## Maximum zone-centre phonon frequency without LO shift and density computed for crystals of space group Cmmm

The table lists maximum zone-centre phonon frequency without LO shift and density for 19 crystals of space group Cmmm, calculated with PET-OMAD-S in UPET 0.3.1. The mean atomic mass is not calculated but follows from the formula.

| crystal | max. phonon at Γ, no LO shift (cm⁻¹) | density (g/cm³) | mean atomic mass (u) |
|---|---|---|---|
| Re2MoO9 | 854.31 | 5.797 | 51.0 |
| Ta2O5 | 827.65 | 7.609 | 63.1 |
| ZrTiO4 | 771.88 | 4.888 | 33.8 |
| TaV3C4 | 770.20 | 8.487 | 47.7 |
| HfSnO4 | 748.52 | 8.129 | 60.2 |
| RuGeO4 | 735.01 | 6.567 | 39.6 |
| HfTiS4 | 407.52 | 4.788 | 59.1 |
| TiVSi2 | 397.30 | 4.804 | 38.7 |
| HfW3Si8 | 394.81 | 9.485 | 79.6 |
| TiTaSi2 | 388.72 | 7.899 | 71.2 |
| HfTaSi2 | 366.99 | 10.584 | 103.9 |
| AlWSe4 | 362.68 | 6.667 | 87.8 |
| NbSbS4 | 359.38 | 4.198 | 57.2 |
| Hf4Si3Ge | 339.11 | 10.347 | 108.9 |
| TaMo3 | 248.23 | 12.284 | 117.2 |
| NbSbSe4 | 224.65 | 5.598 | 88.4 |
| CaZrPd2Pb | 218.04 | 8.882 | 110.3 |
| YTlBr4 | 195.74 | 4.519 | 102.2 |
| TaNb | 169.41 | 12.908 | 136.9 |

The maximum zone-centre phonon frequency without LO shift ranges from 169.41 cm⁻¹ for TaNb to 854.31 cm⁻¹ for Re2MoO9. In most cases a crystal with a higher maximum zone-centre phonon frequency without LO shift has a lower mean atomic mass. The trend does not hold for Ta2O5 and TiVSi2. Ta2O5 has the higher maximum zone-centre phonon frequency without LO shift, 827.65 cm⁻¹ against 397.30 cm⁻¹, but its mean atomic mass is higher, 63.1 u against 38.7 u. For the 5 crystals that contain oxygen, the maximum zone-centre phonon frequency without LO shift averages 787.47 cm⁻¹. The remaining crystals average 345.91 cm⁻¹.